Calculated minimum direct gaps of crystals of space group Cm

The table lists the minimum direct gaps of 6 crystals of space group Cm, calculated with r2SCAN+D4 in VASP 6.6.1. The calculations used crystal structures relaxed with PBEsol. The mean atomic mass depends only on the formula and is therefore not a calculated result.

| crystal | mean atomic mass (u) | minimum direct gap (eV) |
|---|---|---|
| MgZnO2 | 30.4 | 2.28 |
| AlGaSe3 | 66.7 | 1.32 |
| BiSb3Te4Se2 | 124.3 | 0.22 |
| AlGaO3 | 28.9 | 4.08 |
| AlGaS3 | 38.6 | 1.76 |
| Cs2IBrO6 | 56.9 | 3.47 |

The largest minimum direct gap in the table is that of AlGaO3, 4.08 eV, and the smallest is that of BiSb3Te4Se2, 0.22 eV. The minimum direct gap and the mean atomic mass tend to change in opposite directions: crystals with a larger minimum direct gap mostly have a lower mean atomic mass. The trend is broken by Cs2IBrO6 and MgZnO2. With 3.47 eV, Cs2IBrO6 has a larger minimum direct gap than MgZnO2 with 2.28 eV, but the mean atomic mass of Cs2IBrO6 (56.9 u) is higher than that of MgZnO2 (30.4 u).